# A table of maximum atomic spin moment and maximum gap near the Fermi level for point defects in crystals that contain oxygen

The values in the table are the maximum atomic spin moment and maximum gap near the Fermi level of 15 point defects in crystals that contain oxygen, each calculated with PBEsol in GPAW.

| crystal | crystal structure | defect | max. spin moment of an atom (μB) | max. gap near the Fermi level (eV) |
|---|---|---|---|---|
| YAl3O6 | R3 | Cd-doped, cell of 40 atoms | 0.08 | 4.6 |
| Mg2SiO4 | spinel | In-doped, cell of 28 atoms | 0.11 | 3.7 |
| Mg2GeO4 | Imma | Mg vacancy (site 1 of 3), cell of 27 atoms | 0.18 | 3.3 |
| SiO2 | Ibam | H-doped, cell of 54 atoms | 0.26 | 3.3 |
| Pb2CBr2O3 | P4/mbm | Se-doped, cell of 32 atoms | 0.26 | 2.1 |
| YScTa2O8 | P2 | Y interstitial, cell of 25 atoms | 0.31 | 1.9 |
| Ti4PbP6O24 | R-3 | Ti vacancy (site 2 of 2), cell of 34 atoms | 0.34 | 2.5 |
| GeO2 | Pbcn | Ag-doped, cell of 24 atoms | 0.35 | 0.8 |
| Mg3CdO4 | Amm2 | Ag-doped, cell of 32 atoms | 0.36 | 1.1 |
| MgZnW2O8 | P2 | Zn-on-W antisite (site 1 of 2), cell of 24 atoms | 0.50 | 2.6 |
| TaNbO5 | Pmc2_1 | Ru-doped, cell of 28 atoms | 0.57 | 0.9 |
| Na2NiO2 | Immm | 25% Al, −0.5% biaxial strain in the (100) plane | 0.61 | 0.3 |
| SiGeO4 | Pmmm | 16.7% Fe | 1.57 | 0.5 |
| CrBO3 | R-3c | Cr-on-B antisite, cell of 40 atoms | 2.74 | 0.5 |
| LaFeBi2O6 | R3 | Bi vacancy (3-fold site), cell of 29 atoms | 3.89 | 0.3 |

Where the maximum gap near the Fermi level was larger, the maximum atomic spin moment was usually smaller. The tendency did not hold for the Zn-on-W antisite in MgZnW2O8 and the Y interstitial in YScTa2O8. Although the Zn-on-W antisite in MgZnW2O8 had the larger maximum gap near the Fermi level, 2.6 eV against 1.9 eV, its maximum atomic spin moment was larger (0.50 μB against 0.31 μB).